# Table of formation energy and band gap for crystals that contain indium

For 7 crystals that contain indium we calculated formation energy and band gap with PBE+D3(BJ), using Quantum ESPRESSO 7.5, and collected the results in the table. The mean atomic mass is fixed by the chemical formula rather than computed.

| crystal | formation energy (eV/atom) | band gap (eV) | mean atomic mass (u) |
|---|---|---|---|
| LiInNF (R3m) | -1.1476 | 0.89 | 39 |
| In2NCl (Pmn2_1) | -0.1811 | 1.07 | 70 |
| Ga3InSe3S (P3m1) | -0.5523 | 0.74 | 74 |
| InBiO2 (P4mm) | -1.0913 | 0.00 | 89 |
| In4TeSeS2 (R3m) | -0.4589 | 0.23 | 91 |
| InCuTe2 (P-4m2) | -0.0515 | 0.00 | 108 |
| In2Bi2Te3 (R-3m) | -0.1996 | 0.00 | 147 |

- Averaged over the 3 crystals that contain tellurium, the band gap is 0.08 eV, against 0.68 eV for the rest.
- There is a tendency for the mean atomic mass to be lower in crystals whose band gap is larger.
- The tendency does not hold for In2NCl and LiInNF. The band gap of In2NCl is larger, at 1.07 eV against 0.89 eV, but its mean atomic mass is higher: 70 u against 39 u.

Whether all of these crystals can be made is not something these calculations tell us, and some are known only on paper.